Values of band gap, Debye temperature and minimum optical phonon frequency in crystals of four elements

The table covers 20 crystals of four elements. Their band gap, Debye temperature and minimum optical phonon frequency were obtained from calculations with PBEsol in the unnamed plane-wave code.

```
crystal             band gap (eV)  elastic Debye temperature (K)  min. optical phonon at Γ (cm⁻¹)
LuYAl2O6 (Imm2)               4.5                            594                             71.2
MgHfTiO5 (Amm2)               3.1                            502                             82.5
In2SiGeO7 (Cm)                2.5                            444                            103.9
Ba2CuO2F (R-3m)               2.2                            197                             45.3
Hf2SnPbO6 (P4/mmm)            2.0                            420                           -157.3
Y2ZnNiO6 (R-3)                1.3                            432                            118.9
Y2ScInN4 (Cm)                 0.9                            572                            107.1
Y2ScAlN4 (Cm)                 0.5                            637                            137.8
GaInAsN (Pmc2_1)              0.0                            327                             62.3
Ca3Ag3As2P (P-6)              0.0                            337                             80.5
NbAlMoC (P-6m2)               0.0                            591                             81.7
ZnTlAsSe (R3m)                0.0                            203                             36.4
Al2In4Sb5P (P3m1)             0.0                            223                             23.5
HfTa2Nb2C5 (Imm2)             0.0                            644                            114.5
WMoSi2Ge2 (Cmmm)              0.0                            581                            157.8
Ti2RuMoN2 (Imm2)              0.0                            594                            173.9
HfMoCO (P3m1)                 0.0                            500                            138.8
NiCuPdSn (Pmmm)               0.0                            334                            114.6
Ti2NbCN2 (I4/mmm)             0.0                            871                            208.5
TaWMo2N4 (Pmm2)               0.0                            615                            127.4
```

Of all entries, the Debye temperature is highest for Ti2NbCN2, at 871 K, and lowest for Ba2CuO2F, at 197 K. Across the table, minimum optical phonon frequency and Debye temperature largely rise together. Compare Y2ZnNiO6 and LuYAl2O6: minimum optical phonon frequency 118.9 cm⁻¹ and 71.2 cm⁻¹, Debye temperature 432 K and 594 K. Despite the higher minimum optical phonon frequency, Y2ZnNiO6 has the lower Debye temperature. WMoSi2Ge2 versus HfTa2Nb2C5 is a further counterexample: the minimum optical phonon frequency is higher for WMoSi2Ge2 (157.8 cm⁻¹ against 114.5 cm⁻¹), whereas the Debye temperature is lower for WMoSi2Ge2 (581 K against 644 K).

Measured band gaps are usually larger than those from PBEsol. A negative value in the phonon frequency column marks an imaginary mode, so the structure in question is not stable in this form.